Band gaps for a set of crystals that contain tellurium

The table below gives the calculated band gaps of 15 crystals that contain tellurium, obtained with G0W0@r2SCAN in VASP 6.6.1. The crystal structures had been relaxed beforehand with HSE06. Note on the columns: the mean atomic mass is taken from the formula, not calculated.

| crystal | band gap (eV) | mean atomic mass (u) |
|---|---|---|
| Mg4TeS3 (Cm) | 3.60 | 40.1 |
| Mg2TeS (Cm) | 3.51 | 52.1 |
| Mg4Te3S (Cm) | 3.35 | 64.0 |
| Ca5TeSe4 (I4/m) | 3.76 | 64.4 |
| MgTe (wurtzite) | 4.02 | 76.0 |
| Al2Ag2TeSe3 (C2) | 2.36 | 79.3 |
| AlCuTe2 (Ama2) | 0.61 | 86.4 |
| AlCuTe2 (P-4m2) | 1.54 | 86.4 |
| Sr5TeSe4 (I4/m) | 3.42 | 88.2 |
| Ga2Ag2TeSe3 (C2) | 1.35 | 90.0 |
| ZnCu2SiTe4 (I-42m) | 0.96 | 91.4 |
| Cd4Te2SeS (Cm) | 1.41 | 102.0 |
| Ba5TeSe4 (I4/m) | 3.23 | 113.0 |
| Cd4Te3Se (Cm) | 1.41 | 113.9 |
| PbTe (rock salt) | 1.21 | 167.4 |

The band gap ranges from 0.61 eV for AlCuTe2 (Ama2) to 4.02 eV for MgTe. In most cases a crystal with a larger band gap has a lower mean atomic mass.

One exception is Ba5TeSe4, whose band gap of 3.23 eV is larger than the 0.61 eV of AlCuTe2 (Ama2), whilst its mean atomic mass, 113.0 u, is higher than 86.4 u. A second case of this kind involves MgTe and Mg2TeS: with a band gap of 4.02 eV against 3.51 eV, MgTe has the larger band gap of the two, but a mean atomic mass of 76.0 u, which is higher than the 52.1 u found for Mg2TeS. The series Ca5TeSe4 3.76 eV, Sr5TeSe4 3.42 eV, Ba5TeSe4 3.23 eV changes one element down a group, and the band gap decreases each time.